Crystals of three elements: Debye temperature and shear modulus

The table lists Debye temperature and shear modulus for 19 crystals of three elements, calculated with SevenNet-0 in SevenNet 0.13.0.

| crystal | structure | elastic Debye temperature (K) | shear modulus (GPa) |
|---|---|---|---|
| ScAl3O6 | R-3 | 819.6 | 106 |
| TaSi7C8 | R3m | 721.4 | 105 |
| TiSiC2 | R3m | 647.0 | 68 |
| TaAl4C4 | P-3m1 | 593.8 | 88 |
| Si3Sn3N8 | C2 | 504.8 | 65 |
| ZrNiO3 | R-3 | 466.0 | 56 |
| CsNiF3 | cubic perovskite | 329.4 | 33 |
| AlGa3S6 | Cm | 327.6 | 25 |
| ZrHfAl6 | Cmcm | 306.3 | 29 |
| Nb6CoRh | Pm-3 | 303.8 | 47 |
| ZrHf3Al12 | Amm2 | 291.6 | 29 |
| MnNiAs | half-Heusler | 270.2 | 28 |
| NbRe2Mo | C2/m | 226.3 | 41 |
| Zr3AlIn2 | P4/mmm | 206.4 | 20 |
| Ga3InSb4 | Pm-3m | 193.3 | 19 |
| YPtBi | P4_2/mmc | 162.4 | 21 |
| AgAu3Pd2 | C2/m | 161.1 | 22 |
| V4GaTe8 | F-43m | 147.6 | 11 |
| InAuSn | P4/nmm | 89.9 | 6 |

A higher shear modulus is mostly found in crystals whose Debye temperature is higher. The trend fails for AlGa3S6 against NbRe2Mo. Debye temperature: 327.6 K and 226.3 K. Shear modulus: 25 GPa and 41 GPa. So AlGa3S6 has the higher Debye temperature, yet its shear modulus is lower.